Crystals of space group Amm2: formation energy, mean nearest-neighbour distance and density

The table below gives the formation energy, mean nearest-neighbour distance and density of 11 crystals of space group Amm2, calculated with PBE in VASP 6.6.1. Unlike the other columns, the mean atomic mass is taken from the formula rather than from the calculations. Volumes from PBE tend to be a little larger than measured ones, which makes the densities slightly low.

```
crystal,mean atomic mass (u),formation energy (eV/atom),mean nearest-neighbour distance (Å),density (g/cm³)
In4Sb3P,107,-0.1107,2.7336,5.25
LaYRe4Si2C2,105,-0.4544,2.2293,10.83
In4SbAs2P,95,-0.1789,2.6572,5.19
LaCeNi5Cu5,74,-0.2613,2.5418,8.36
ZrTa3Si8,72,-0.3587,2.5373,7.66
Nb3CN2,53,-0.8841,2.0981,7.49
WGeO5,48,-1.7006,1.8768,6.22
NbSb2AsO10,41,-1.4688,1.8511,4.25
Mg14SiPb,36,0.0243,3.0829,2.64
Li4Co3MoP4,35,-0.6534,2.3602,4.18
MgGeO2,32,-1.7236,2.0878,4.12
```

In terms of mean nearest-neighbour distance, Mg14SiPb (3.0829 Å) and NbSb2AsO10 (1.8511 Å) mark the two ends of the range. Taken as a whole, the table suggests that a larger mean nearest-neighbour distance usually accompanies a higher formation energy. An exception is NbSb2AsO10 compared with MgGeO2: although the formation energy of NbSb2AsO10 is higher (−1.4688 eV/atom against −1.7236 eV/atom), its mean nearest-neighbour distance is smaller (1.8511 Å against 2.0878 Å).